# Results for crystals of space group Pa-3: lattice parameter a, minimum direct gap and elastic constant C12

The lattice parameter a, minimum direct gap and elastic constant C12 in this table rest on calculations with PBEsol in the unnamed code and cover 8 crystals of space group Pa-3.

| crystal | a (Å) | minimum direct gap (eV) | C12 (GPa) |
|---|---|---|---|
| GeO2 | 4.71 | 1.1 | 156.7 |
| LuHO2 | 5.43 | 4.6 | 110.2 |
| AlHO2 | 4.77 | 5.4 | 107.7 |
| InHO2 | 5.32 | 1.7 | 113.9 |
| HfO2 | 5.15 | 4.4 | 171.1 |
| TiO2 | 4.84 | 1.8 | 176.4 |
| PtAs2 | 5.98 | 1.0 | 70.5 |
| ScHO2 | 5.18 | 4.1 | 110.9 |

No crystal here exceeds AlHO2 in minimum direct gap (5.4 eV), and none falls below PtAs2 (1.0 eV). No clear pattern connects the minimum direct gaps in this table with the lattice parameters a.